### Table of gap between filled and empty levels, defect formation energy and maximum shift of a host atom for point defects in crystals that contain carbon

This table covers 14 point defects in crystals that contain carbon. Its columns give the gap between filled and empty levels, defect formation energy and maximum shift of a host atom. The numbers come from r2SCAN calculations run in VASP.

<table>
<tr><th>crystal</th><th>crystal structure</th><th>defect</th><th>gap between filled and empty levels (eV)</th><th>defect formation energy (eV)</th><th>max. shift of a host atom (Å)</th></tr>
<tr><td>Cs2PtC2</td><td>P-3m1</td><td>Cs vacancy, cell of 29 atoms</td><td>0.00</td><td>1.81</td><td>0.414</td></tr>
<tr><td>TiSiC2</td><td>P3m1</td><td>Ti-on-Si antisite (site 1 of 2), cell of 32 atoms</td><td>1.26</td><td>0.25</td><td>0.107</td></tr>
<tr><td>HfSiC2</td><td>P3m1</td><td>Si vacancy (site 1 of 3), cell of 35 atoms</td><td>0.00</td><td>6.69</td><td>0.457</td></tr>
<tr><td>ZrC</td><td>zinc blende</td><td>O interstitial, cell of 33 atoms</td><td>0.00</td><td>-2.00</td><td>0.139</td></tr>
<tr><td>Si8Ge7C</td><td>C2</td><td>Si vacancy (site 4 of 4), cell of 31 atoms</td><td>0.00</td><td>2.64</td><td>0.492</td></tr>
<tr><td>C</td><td>diamond</td><td>O interstitial, cell of 55 atoms</td><td>4.18</td><td>8.24</td><td>0.386</td></tr>
<tr><td>Si6GeC5</td><td>P31m</td><td>Si vacancy (site 3 of 3), cell of 35 atoms</td><td>0.05</td><td>3.08</td><td>1.825</td></tr>
<tr><td>SnC</td><td>zinc blende</td><td>Sn vacancy, cell of 31 atoms</td><td>0.00</td><td>7.22</td><td>0.254</td></tr>
<tr><td>CaCO3</td><td>R-3c</td><td>O vacancy, cell of 39 atoms</td><td>3.71</td><td>5.01</td><td>0.296</td></tr>
<tr><td>Si7SnC8</td><td>Cm</td><td>Si vacancy (site 5 of 7), cell of 31 atoms</td><td>0.28</td><td>7.39</td><td>0.337</td></tr>
<tr><td>SiGe2C3</td><td>Cm</td><td>Si-on-C antisite (site 3 of 3), cell of 36 atoms</td><td>0.34</td><td>0.84</td><td>0.283</td></tr>
<tr><td>CaCN2</td><td>R-3m</td><td>Ca interstitial, cell of 33 atoms</td><td>0.93</td><td>2.24</td><td>0.691</td></tr>
<tr><td>Si5SnC6</td><td>P3m1</td><td>C vacancy (site 2 of 6), cell of 47 atoms</td><td>0.45</td><td>4.64</td><td>0.135</td></tr>
<tr><td>SiC</td><td>P6_3mc</td><td>C vacancy (site 2 of 2), cell of 31 atoms</td><td>0.00</td><td>4.70</td><td>0.084</td></tr>
</table>

The defect formation energy and the maximum shift of a host atom do not follow each other in any clear way. Knowing one does not tell you the other in this table. The table contains 3 crystals that contain germanium. For these, the mean maximum shift of a host atom comes to 0.867 Å. For all others it comes to 0.300 Å. The maximum shift of a host atom is largest for the Si vacancy in Si6GeC5. Its value is 1.825 Å. The maximum shift of a host atom is smallest for the C vacancy in SiC. Its value is 0.084 Å. We treat only neutral defects. The defect energies are given for exchange of atoms with the pure elements.